Point defects in crystals that contain tellurium: maximum shift of a host atom, defect formation energy and outward shift of the neighbours

For 9 point defects in crystals that contain tellurium we list here the maximum shift of a host atom, defect formation energy and outward shift of the neighbours, which were obtained from calculations with rev-vdW-DF2, carried out in VASP 6.6.1.

```json
[
  {"crystal": "Mo4Te3SeS4", "crystal structure": "Cm", "defect": "Te-on-Mo antisite (next to 4 S and 2 Te), cell of 24 atoms", "max. shift of a host atom (Å)": 0.4, "defect formation energy (eV)": 4.852, "mean outward shift of neighbours (Å)": 0.21},
  {"crystal": "WMoTe2Se2", "crystal structure": "P3m1", "defect": "Se-on-Mo antisite, cell of 24 atoms", "max. shift of a host atom (Å)": 0.3, "defect formation energy (eV)": 3.876, "mean outward shift of neighbours (Å)": 0.14},
  {"crystal": "SnBiSbTe4", "crystal structure": "R3m", "defect": "Bi-on-Sn antisite, cell of 28 atoms", "max. shift of a host atom (Å)": 0.1, "defect formation energy (eV)": 0.664, "mean outward shift of neighbours (Å)": 0.01},
  {"crystal": "WMoTe2S2", "crystal structure": "P-6m2", "defect": "Mo vacancy, cell of 23 atoms", "max. shift of a host atom (Å)": 0.1, "defect formation energy (eV)": 2.530, "mean outward shift of neighbours (Å)": -0.08},
  {"crystal": "Mo4Te6SeS", "crystal structure": "P3m1", "defect": "Mo vacancy (site 2 of 4), cell of 35 atoms", "max. shift of a host atom (Å)": 0.1, "defect formation energy (eV)": 3.164, "mean outward shift of neighbours (Å)": -0.09},
  {"crystal": "NbWTeSe3", "crystal structure": "P3m1", "defect": "Te vacancy, cell of 23 atoms", "max. shift of a host atom (Å)": 0.2, "defect formation energy (eV)": 2.576, "mean outward shift of neighbours (Å)": -0.12},
  {"crystal": "WMoTeSe3", "crystal structure": "P3m1", "defect": "W-on-Te antisite (next to 3 Mo), cell of 36 atoms", "max. shift of a host atom (Å)": 0.1, "defect formation energy (eV)": 4.459, "mean outward shift of neighbours (Å)": -0.14},
  {"crystal": "NbWTe4", "crystal structure": "P-6m2", "defect": "Nb-on-Te antisite (next to 3 W), cell of 24 atoms", "max. shift of a host atom (Å)": 0.2, "defect formation energy (eV)": 2.726, "mean outward shift of neighbours (Å)": -0.18},
  {"crystal": "WTe2", "crystal structure": "P6_3/mmc", "defect": "W-on-Te antisite, cell of 24 atoms", "max. shift of a host atom (Å)": 0.3, "defect formation energy (eV)": 4.626, "mean outward shift of neighbours (Å)": -0.27}
]
```

The highest defect formation energy in the table belongs to the Te-on-Mo antisite in Mo4Te3SeS4 and the lowest to the Bi-on-Sn antisite in SnBiSbTe4, the two values being 4.852 eV and 0.664 eV. The defect formation energy and the maximum shift of a host atom tend to go together: where the defect formation energy is higher, the maximum shift of a host atom is mostly larger as well. Compare the W-on-Te antisite in WMoTeSe3 and the Te vacancy in NbWTeSe3. Although the defect formation energy of the W-on-Te antisite in WMoTeSe3 is higher (4.459 eV against 2.576 eV), its maximum shift of a host atom (0.1 Å) is smaller than the 0.2 Å of the Te vacancy in NbWTeSe3.

Only neutral defects are treated, and each energy is for atoms exchanged with the pure elements.